### Crystals that contain potassium: electronic permittivity and basal-plane lattice thermal conductivity at 300 K

For 12 crystals that contain potassium, electronic permittivity and basal-plane lattice thermal conductivity at 300 K were computed. The method was PBEsol, and the program was VASP 6.6.1. The table shows the results.

| crystal | electronic relative permittivity | basal-plane lattice thermal conductivity at 300 K (W/(m K)) |
|---|---|---|
| KNaTe (P4/nmm) | 4.375 | 1.54 |
| K6SeS2 (I4/mmm) | 3.233 | 2.42 |
| KYO2 (R-3m) | 3.625 | 10.33 |
| CsKS (P4/nmm) | 3.754 | 0.74 |
| KLaTe2 (R-3m) | 6.466 | 2.71 |
| KMgSb (P4/nmm) | 7.756 | 4.18 |
| KLiSe (P4/nmm) | 4.124 | 4.19 |
| KBe2BO3F2 (R32) | 2.221 | 4.00 |
| KLiTe (P4/nmm) | 4.596 | 2.64 |
| K2HgO2 (I4/mmm) | 3.163 | 2.48 |
| KIrS2 (P-3m1) | 8.851 | 27.21 |
| KLiZnTe2 (I-4m2) | 6.398 | 1.28 |

The electronic permittivity and the basal-plane lattice thermal conductivity at 300 K show no clear relation in this table. The crystals that contain sulfur number 3. Their basal-plane lattice thermal conductivity at 300 K is 10.12 W/(m K) on average, against 3.71 W/(m K) for the others.